### Crystals that contain tin and their calculated band gaps

The table below lists the band gaps of 16 crystals that contain tin, calculated with HSE06 in VASP 6.6.1. Structural relaxation was carried out separately, with PBEsol, prior to these calculations. The mean atomic mass requires no calculation beyond the formula itself.

| crystal | structure | band gap (eV) | mean atomic mass (u) |
|---|---|---|---|
| ZrSnO4 | C2 | 4.33 | 46 |
| Cu2HgSnS4 | I-4 | 0.69 | 72 |
| SnSe2 | Fdd2 | 1.99 | 92 |
| SnTe2 | Fd-3m | 0.00 | 125 |
| SnPb6S7 | R-3 | 0.54 | 113 |
| ZrSnPb2O6 | Amm2 | 3.41 | 72 |
| SnS2 | Fd-3m | 1.98 | 61 |
| Si2GeSnO8 | Pmmm | 4.27 | 31 |
| SnSiO4 | I-4m2 | 3.91 | 35 |
| Ba3Sn2 | P4_32_12 | 0.85 | 130 |
| SrAl2SnO6 | R32 | 2.13 | 36 |
| Zr2GeSnO8 | Cmm2 | 4.28 | 42 |
| BaSn2PbO6 | P4/mmm | 2.86 | 68 |
| Si3Ge5SnPb | P1 | 0.78 | 77 |
| Li8GeSnO8 | Amm2 | 5.01 | 21 |
| PtSn4 | Ccce | 0.00 | 134 |

For the 8 crystals that contain oxygen, the band gap averages 3.77 eV. The remaining crystals average 0.85 eV. The mean atomic mass and the band gap broadly move in opposite directions. Crystals with a higher mean atomic mass mostly have a smaller band gap.

One departure from the trend: ZrSnO4 has a higher mean atomic mass than SnSiO4 (46 u versus 35 u), while its band gap is larger (4.33 eV versus 3.91 eV). SnSe2 and Cu2HgSnS4 do not follow the tendency either. For SnSe2 the mean atomic mass is higher (92 u, as opposed to 72 u for Cu2HgSnS4), whereas its band gap is larger, 1.99 eV compared with 0.69 eV.

Whether each of these crystals can be synthesised is not something these calculations reveal, and some of them exist only on paper.